Crystals of space group P3m1 that contain selenium compared by band gaps

For 17 crystals of space group P3m1 that contain selenium, the band gaps below were calculated with HSEsol in VASP. Structures: relaxed with PBE before the calculations reported here. The formula alone fixes the mean atomic mass, so it is not a result of the calculations.

| crystal | mean atomic mass (u) | band gap (eV) |
|---|---|---|
| K3CrAgSeO8 | 35 | 3.781 |
| Mg2SeS | 40 | 3.531 |
| MgZn2SeS2 | 50 | 2.670 |
| Cu3Se2S | 63 | 0.000 |
| Mg4Te3Se | 70 | 2.664 |
| MgCdSe2 | 74 | 2.135 |
| MgZn5Cd2Se8 | 75 | 1.780 |
| Zn2HgSeS2 | 79 | 0.434 |
| Cd2SeS | 84 | 1.518 |
| Zn2TeSe | 84 | 1.262 |
| CdHgSeS | 106 | 0.561 |
| Cd4Te3Se | 114 | 0.998 |
| Hg2SeS | 128 | 0.000 |
| CdHgTeSe | 130 | 0.198 |
| CdPbTeSe | 132 | 1.222 |
| Hg2TeSe | 152 | 0.000 |
| Hg4Te3Se | 158 | 0.000 |

Those that contain mercury, 6 in all, average 0.199 eV in band gap. The remaining crystals average 1.960 eV. Crystals with a higher mean atomic mass mostly have a smaller band gap. CdPbTeSe breaks this tendency: its mean atomic mass is higher than that of Cu3Se2S (132 u against 63 u), yet its band gap is larger (1.222 eV against 0.000 eV).